The following table summarises the maximum shift of a host atom and outward shift of the neighbours of 6 point defects in crystals that contain silicon, each calculated with PET-OMAD-S as implemented in UPET.

```
crystal   crystal structure                                                       defect  max. shift of a host atom (Å)  mean outward shift of neighbours (Å)
Mo3Si                 Pm-3n                          Si-on-Mo antisite, cell of 32 atoms                            0.1                                -0.003
SiC                  P6_3mc                    C vacancy (site 3 of 3), cell of 47 atoms                            0.1                                 0.074
TiTaSi4                Amm2                   Si vacancy (site 4 of 4), cell of 29 atoms                            0.1                                -0.039
Ti3NiSi4                 Pm   Si vacancy (next to 2 Ni, 2 Si and 5 Ti), cell of 31 atoms                            0.2                                -0.024
SiGe2Pb3               P3m1  Ge-on-Pb antisite (next to 1 Ge and 3 Si), cell of 24 atoms                            0.2                                -0.193
Si2GeC                  R3m             C-on-Si antisite (3-fold site), cell of 28 atoms                            0.8                                -0.260
```

In most cases, a larger maximum shift of a host atom goes together with a smaller outward shift of the neighbours. The Si vacancy in Ti3NiSi4 is an exception to this trend: its maximum shift of a host atom is larger than that of the Si vacancy in TiTaSi4 (0.2 Å against 0.1 Å), yet its outward shift of the neighbours is larger (-0.024 Å against -0.039 Å). The largest outward shift of the neighbours in the table belongs to the C vacancy in SiC, with 0.074 Å, and the smallest outward shift of the neighbours to the C-on-Si antisite in Si2GeC, with -0.260 Å.